### Maximum atomic spin moment, formation energy and volume per atom computed for crystals that contain sulfur

For 10 crystals that contain sulfur, maximum atomic spin moment, formation energy and volume per atom were calculated with PBE+U using VASP. The results are given below. The mean atomic mass follows from the chemical formula and is therefore not an output of the calculations.

| crystal | max. spin moment of an atom (μB) | formation energy (eV/atom) | volume per atom (Å³) | mean atomic mass (u) |
|---|---|---|---|---|
| BaGd2S4 (Pnma) | 6.86 | -2.409 | 26.6 | 82.87 |
| EuZnS2 (Pnma) | 6.73 | -1.640 | 22.9 | 70.37 |
| Gd3MgAlS7 (P6_3) | 6.86 | -2.037 | 21.6 | 62.29 |
| KGd2Cu3S5 (Cmcm) | 6.86 | -1.450 | 21.0 | 64.05 |
| RbVS2O7 (P1) | 1.90 | -2.119 | 15.8 | 28.41 |
| Gd2Ti2S2O5 (I4/mmm) | 6.86 | -3.284 | 15.4 | 50.40 |
| Co2SO5 (C2) | 2.73 | -1.608 | 12.9 | 28.74 |
| Co2S2O9 (Fdd2) | 1.21 | -1.001 | 12.6 | 25.08 |
| V2CdS2O10 (Fddd) | 1.95 | -1.934 | 12.2 | 29.23 |
| LiFeS2O8 (P2_1) | 4.35 | -1.958 | 11.8 | 21.24 |

On the whole, mean atomic mass follows maximum atomic spin moment. Entries with a larger maximum atomic spin moment mostly show a higher mean atomic mass. The tendency does not hold for Gd2Ti2S2O5 compared with EuZnS2. Although the maximum atomic spin moment of Gd2Ti2S2O5 is larger (6.86 μB against 6.73 μB), its mean atomic mass, 50.40 u, is lower than the 70.37 u of EuZnS2.

The comparison of LiFeS2O8 with RbVS2O7 gives a further deviation. Although the maximum atomic spin moment of LiFeS2O8 is larger (4.35 μB against 1.90 μB), the mean atomic mass of LiFeS2O8 is lower (21.24 u against 28.41 u). Splitting the table into the 4 crystals that contain gadolinium and the remainder gives mean maximum atomic spin moments of 6.86 μB and 3.15 μB, respectively.